**Crystals of the CsCl type: density of states near the Fermi level and Fermi velocity**

The table lists density of states near the Fermi level and Fermi velocity for 12 crystals of the CsCl type, calculated with PBEsol in ABINIT. Structural relaxation preceded these calculations and was done with PBE. The mean atomic mass is not a calculated result but follows from the formula.

<table>
<tr><th>crystal</th><th>mean atomic mass (u)</th><th>DOS within 0.2 eV of the Fermi level (states/eV per atom)</th><th>mean Fermi velocity (×10⁵ m/s)</th></tr>
<tr><td>InAg</td><td>111</td><td>0.39</td><td>12.087</td></tr>
<tr><td>AlCo</td><td>43</td><td>0.43</td><td>2.834</td></tr>
<tr><td>InAu</td><td>156</td><td>0.44</td><td>10.685</td></tr>
<tr><td>LuAu</td><td>186</td><td>0.49</td><td>7.080</td></tr>
<tr><td>PbTe</td><td>167</td><td>0.60</td><td>6.131</td></tr>
<tr><td>LuHg</td><td>188</td><td>0.69</td><td>5.370</td></tr>
<tr><td>FeCo</td><td>57</td><td>0.71</td><td>3.453</td></tr>
<tr><td>LuMg</td><td>100</td><td>1.12</td><td>3.936</td></tr>
<tr><td>MnFe</td><td>55</td><td>1.16</td><td>3.046</td></tr>
<tr><td>FePd</td><td>81</td><td>1.50</td><td>2.673</td></tr>
<tr><td>TaNb</td><td>137</td><td>1.50</td><td>5.279</td></tr>
<tr><td>RuMo</td><td>99</td><td>2.26</td><td>3.170</td></tr>
</table>

In most cases, the Fermi velocity increases as the mean atomic mass does. Against this tendency, LuHg has a higher mean atomic mass than InAg (188 u against 111 u) and still a lower Fermi velocity (5.370 ×10⁵ m/s against 12.087 ×10⁵ m/s). Likewise, FePd combines a higher mean atomic mass than MnFe (81 u versus 55 u) with a lower Fermi velocity (2.673 ×10⁵ m/s versus 3.046 ×10⁵ m/s).